### Computed maximum atomic spin moment, density of states near the Fermi level and degree of spin polarisation near the Fermi level of crystals that contain palladium

I ran PBEsol calculations in Quantum ESPRESSO 7.5 for 9 crystals that contain palladium, and the table collects the resulting maximum atomic spin moment, density of states near the Fermi level and degree of spin polarisation near the Fermi level. Before these calculations, the structures had been relaxed with a different method, PBE. The mean atomic mass column comes from the chemical formula alone, not from the calculations.

```
crystal	structure	max. spin moment of an atom (μB)	DOS within 0.2 eV of the Fermi level (states/eV per atom)	mean atomic mass (u)	degree of spin polarisation (%)
MnFe3Pd2Pt2	P4mm	3.71	0.688	103	49.8
MnFePd6	P4/mmm	3.92	0.734	94	13.9
TiFe2Pd	P4mm	2.89	0.807	66	57.2
VPd3	I4/mmm	0.97	0.990	93	66.9
CoNiPd	I4mm	1.95	1.102	75	68.0
MnPd2Ru	Pmmm	3.67	1.117	92	4.2
Co2PdPt	Cmmm	2.00	1.227	105	71.2
CoNiPd	P-6m2	2.02	1.282	75	78.1
Ni2PdPt	P4/mmm	0.82	1.553	105	68.5
```

If you compare densities of states near the Fermi level and degrees of spin polarisation near the Fermi level, the crystals with the higher densities of states near the Fermi level mostly also have the higher degrees of spin polarisation near the Fermi level. An example that does not fit is MnPd2Ru against TiFe2Pd: 1.117 states/eV per atom against 0.807 states/eV per atom in density of states near the Fermi level, but 4.2 % against 57.2 % in degree of spin polarisation near the Fermi level, so the degree of spin polarisation near the Fermi level of MnPd2Ru is lower. The highest density of states near the Fermi level in the table belongs to Ni2PdPt (1.553 states/eV per atom), and the lowest to MnFe3Pd2Pt2 (0.688 states/eV per atom). The mean density of states near the Fermi level is 0.743 states/eV per atom for the 3 crystals that contain iron and 1.212 states/eV per atom for all the others. CoNiPd (I4mm) and MnPd2Ru almost match in density of states near the Fermi level (1.102 states/eV per atom, 1.117 states/eV per atom), and still the degree of spin polarisation near the Fermi level separates them clearly (68.0 %, 4.2 %).